# Ionisation energy and surface energy across a set of films with (110) faces that contain arsenic

We start from 11 films with (110) faces that contain arsenic. For each of them the table gives the ionisation energy and surface energy, calculated at the r2SCAN level with VASP 6.6.1.

| crystal | crystal structure | film | ionisation energy (eV) | surface energy (J/m²) |
|---|---|---|---|---|
| TaAs(110) | I4_1md | 6.1 Å | 4.1 | 1.964 |
| CdGeAs2(110) | I-42d | 16.8 Å | 5.2 | 0.587 |
| GaAs(110) | zinc blende | 10.0 Å | 5.2 | 0.725 |
| AlGa2As3(110) | Cmc2_1 | 11.8 Å | 5.4 | 0.694 |
| NiAsO4(110) | I4_1md | 13.2 Å | 7.6 | 0.792 |
| CdSnAs2(110) | I-42d | 4.3 Å | 5.5 | 0.479 |
| In2SbAs(110) | I-42d | 8.9 Å | 5.0 | 0.492 |
| ZnSnAs2(110) | I-42d | 4.1 Å | 5.3 | 0.556 |
| BAs(110) | zinc blende | 8.5 Å | 5.4 | 1.603 |
| AlAs(110) | zinc blende | 12.2 Å | 5.6 | 0.864 |
| YAsO4(110) | I4_1/amd | 7.5 Å | 7.9 | 0.998 |

For these crystals, the surface energy and the ionisation energy appear to vary independently of each other. No crystal in the table exceeds YAsO4(110) in ionisation energy (7.9 eV), and none falls below TaAs(110) (4.1 eV).